## Elastic constant C11, Young's modulus, density and elastic constant C44 in crystals of space group P-3m1, calculated values

The elastic constant C11, Young's modulus, density and elastic constant C44 shown for these 9 crystals of space group P-3m1 come from PET-OMAD-S calculations run in UPET 0.3.1.

```
crystal   C11 (GPa)  Young's modulus (GPa)  density (g/cm³)  C44 (GPa)
La2S3         84.83                   45.2              4.8       24.9
AgPtBi2      108.39                   65.2             12.6       26.3
Na2PdC2       48.20                   57.1              3.3        9.8
Sc3C2I       219.56                  175.9              4.8       62.4
SrMg2Si2      58.18                   34.0              2.5       22.6
Nb4W5        322.35                  203.5             14.5       78.4
Sc3Si2Cl      89.53                   78.5              3.2       44.9
Sc3Ge2Cl      81.38                   62.9              4.3       27.1
Ge6SeS5      117.02                   93.0              4.8       60.9
```

The elastic constant C44 ranges from 9.8 GPa for Na2PdC2 to 78.4 GPa for Nb4W5. Crystals with a higher elastic constant C44 tend to have a higher Young's modulus, though not in every case. One exception is La2S3. It has a higher elastic constant C44 than Na2PdC2, 24.9 GPa against 9.8 GPa, but a lower Young's modulus, 45.2 GPa against 57.1 GPa.